Calculated Fermi velocity and density of states near the Fermi level for crystals of space group P3m1

The table below lists the Fermi velocity and density of states near the Fermi level of 7 crystals of space group P3m1, calculated with RPBE in Quantum ESPRESSO. Each crystal structure was first relaxed with PBEsol, and the calculations were then performed on the relaxed structures. Note the mean atomic mass column: it comes straight from the formula rather than from the calculations.

| crystal | mean Fermi velocity (×10⁵ m/s) | mean atomic mass (u) | DOS within 0.2 eV of the Fermi level (states/eV per atom) |
|---|---|---|---|
| NiCuSn | 5.74 | 80 | 0.555 |
| NiCuRu | 3.08 | 74 | 1.140 |
| FeCoPd | 2.43 | 74 | 1.168 |
| GaNiCu | 4.84 | 64 | 0.550 |
| InCuO2 | 1.92 | 53 | 0.430 |
| AlNiCu | 4.95 | 50 | 0.537 |
| GaCuO2 | 1.38 | 41 | 0.398 |

- If the crystals are compared in pairs, the one with the higher mean atomic mass usually also has the higher density of states near the Fermi level.
- NiCuSn and FeCoPd go against this tendency. The mean atomic mass is higher for NiCuSn (80 u) than for FeCoPd (74 u), whereas the density of states near the Fermi level of NiCuSn, 0.555 states/eV per atom, is lower than that of FeCoPd, 1.168 states/eV per atom.
- Of the crystals in the table, FeCoPd has the highest density of states near the Fermi level (1.168 states/eV per atom) and GaCuO2 the lowest density of states near the Fermi level (0.398 states/eV per atom).